# Table of density, volume per atom and density of states near the Fermi level for crystals of space group C2/m

For 11 crystals of space group C2/m I calculated the density, volume per atom and density of states near the Fermi level with PBEsol, using GPAW. The results are in the table below. The mean atomic mass is not a calculated result. It follows from the formula.

```
crystal      mean atomic mass (u)  density (g/cm³)  volume per atom (Å³)  DOS within 0.2 eV of the Fermi level (states/eV per atom)
Na6ZnSn2                       49             2.95                 27.56                                                        0.1
Cd3SnTe2Se2                   109             7.11                 25.36                                                        0.1
Li3Sn2Bi2                      97             6.93                 23.15                                                        0.4
In2P3                          65             4.74                 22.60                                                        0.2
Hf4ZnAu                       163            13.84                 19.53                                                        0.6
NaLiGa8                        59             5.05                 19.34                                                        0.2
NbMnSi2Pb2                    103             9.02                 18.97                                                        0.6
V3Se4                          67             6.48                 17.15                                                        0.5
Al5Ga                          34             3.44                 16.44                                                        0.4
Ti2W5                         145            15.39                 15.64                                                        0.8
Ti2FeS4                        40             4.51                 14.72                                                        0.5
```

Crystals with a larger volume per atom mostly have a lower density of states near the Fermi level, though not in every case. Hf4ZnAu does not fit the trend. Compared with Al5Ga, its volume per atom is larger (19.53 Å³ against 16.44 Å³), while its density of states near the Fermi level is higher (0.6 states/eV per atom against 0.4 states/eV per atom).